Results for crystals of four elements: mean nearest-neighbour distance, bulk modulus and Debye temperature

Listed below are 12 crystals of four elements with their mean nearest-neighbour distance, bulk modulus and Debye temperature. All values were computed with PET-MAD-S 1.6 using UPET 0.3.1.

| crystal | structure | mean nearest-neighbour distance (Å) | bulk modulus (GPa) | elastic Debye temperature (K) |
|---|---|---|---|---|
| Li2TaNbO6 | R3 | 1.9430 | 117.12 | 529.55 |
| TaVIn2O8 | Amm2 | 1.8279 | 81.55 | 366.39 |
| CdHg2SnSe4 | Pmmm | 2.8685 | 60.72 | 191.98 |
| SrCuAgSi | R3m | 2.6928 | 57.60 | 276.31 |
| Cd6TeSe4S | Cm | 2.6358 | 47.13 | 171.21 |
| Cd2PbTe2Se | Cm | 2.7761 | 30.95 | 141.60 |
| K6NbPSe8 | R3 | 2.6785 | 17.01 | 130.33 |
| Hf3Ti2MoN6 | P-62m | 2.1797 | 248.53 | 638.64 |
| NbInS2O2 | Cmmm | 2.1606 | 124.61 | 419.71 |
| HfSi3Ge2N8 | Cc | 1.7677 | 187.97 | 620.87 |
| Ga4In2As5P | Pm | 2.4501 | 61.42 | 298.87 |
| Ac4LiHgGe2 | R-3m | 3.3622 | 43.90 | 101.67 |

Hf3Ti2MoN6 shows the highest Debye temperature of the set, 638.64 K, and Ac4LiHgGe2 the lowest, 101.67 K. Crystals with a higher Debye temperature tend to have a higher bulk modulus as well. An exception is Li2TaNbO6. With a higher Debye temperature than NbInS2O2 (529.55 K and 419.71 K), it has the lower bulk modulus (117.12 GPa and 124.61 GPa). For the 4 entries that contain selenium, the mean Debye temperature comes to 158.78 K. For the rest it is 406.50 K.